**Calculated work function and mean nearest-neighbour distance across films that contain silicon**

Using r2SCAN in the unnamed code, we calculated the work function and mean nearest-neighbour distance of 16 films that contain silicon, and the results are listed below.

<table>
<tr><th>crystal</th><th>crystal structure</th><th>film</th><th>work function (eV)</th><th>mean nearest-neighbour distance (Å)</th></tr>
<tr><td>CuSiAsS(11-20)</td><td>R3m</td><td>5.6 Å</td><td>5.4</td><td>2.21</td></tr>
<tr><td>Ni4PdSi2Ge(100)</td><td>–</td><td>9 Å, Pd at the surface</td><td>4.8</td><td>2.30</td></tr>
<tr><td>CoAuSi2(100)</td><td>Pmn2_1</td><td>3.5 Å</td><td>4.8</td><td>2.22</td></tr>
<tr><td>Ni2SiGe(100)</td><td>P2_1</td><td>13.7 Å</td><td>4.7</td><td>2.33</td></tr>
<tr><td>Ni3PtSi4(001)</td><td>–</td><td>11 Å, Pt at the surface</td><td>4.7</td><td>2.28</td></tr>
<tr><td>NiSi(001)</td><td>Pnma</td><td>11.3 Å</td><td>4.5</td><td>2.26</td></tr>
<tr><td>Si3SnC2(11-20)</td><td>P3m1</td><td>7.0 Å</td><td>4.4</td><td>1.95</td></tr>
<tr><td>Pd2SiGe(010)</td><td>Pmc2_1</td><td>6.3 Å</td><td>4.3</td><td>2.43</td></tr>
<tr><td>Ti2PdSi2Ge(010)</td><td>–</td><td>9 Å, Pd at the surface</td><td>4.3</td><td>2.55</td></tr>
<tr><td>Ti2Ta3WSi6(100)</td><td>–</td><td>10 Å, W at the surface</td><td>4.3</td><td>2.54</td></tr>
<tr><td>TiSi(100)</td><td>–</td><td>11 Å, Ti at the surface</td><td>3.8</td><td>2.63</td></tr>
<tr><td>LaCu2Si2(100)</td><td>I4/mmm</td><td>4.2 Å</td><td>3.7</td><td>2.47</td></tr>
<tr><td>CaSiGe(11-20)</td><td>R3m</td><td>5.9 Å</td><td>3.6</td><td>2.61</td></tr>
<tr><td>SrSi2(001)</td><td>P4_332</td><td>8.1 Å</td><td>3.6</td><td>2.60</td></tr>
<tr><td>TiSi2(001)</td><td>Fddd</td><td>12.7 Å</td><td>3.6</td><td>2.50</td></tr>
<tr><td>LaRhSi(001)</td><td>P2_13</td><td>6.3 Å</td><td>3.3</td><td>2.47</td></tr>
</table>

In most cases, the crystals with a larger work function show a smaller mean nearest-neighbour distance. Exceptions exist. For TiSi(100), the work function is 3.8 eV and the mean nearest-neighbour distance 2.63 Å, for LaRhSi(001) they are 3.3 eV and 2.47 Å, so the work function of TiSi(100) is larger while its mean nearest-neighbour distance is larger. Of all entries, TiSi(100) has the largest mean nearest-neighbour distance at 2.63 Å, and Si3SnC2(11-20) has the smallest mean nearest-neighbour distance at 1.95 Å.